### Calculated volumes per atom of crystals of space group Cmcm that contain selenium

The table lists volumes per atom for 15 crystals of space group Cmcm that contain selenium, calculated with PBEsol in the unnamed plane-wave code. Mean atomic masses are taken from the formulas, not from the calculations.

```
crystal	volume per atom (Å³)	mean atomic mass (u)
Zr3Te2Se	21.9	101.3
SrCuSeO	19.7	61.5
Cs2PbSe3	38.5	118.3
VSe	16.7	65.0
CuSeO4	11.9	34.4
FeSeO4	10.8	33.1
Fe4Se3F5	15.7	46.3
Mg3SeS2	18.4	36.0
VBiSe4	28.4	96.0
MnSeO4	13.0	33.0
ScBiSeO2	16.6	73.0
MgSeO4	12.2	27.9
CaSeO4	13.9	30.5
TeSe	26.2	103.3
Sn2PbSeS2	25.2	98.0
```

Of all entries, Cs2PbSe3 has the largest volume per atom, 38.5 Å³, and FeSeO4 the smallest volume per atom, 10.8 Å³. The table shows a tendency for the mean atomic mass to be higher in crystals whose volume per atom is larger. The tendency does not hold in every case. Compare CaSeO4 and CuSeO4: the former has the larger volume per atom (13.9 Å³ against 11.9 Å³), but its mean atomic mass is lower (30.5 u against 34.4 u). Among the 7 crystals that contain oxygen, the volume per atom averages 14.0 Å³. The other crystals average 23.9 Å³.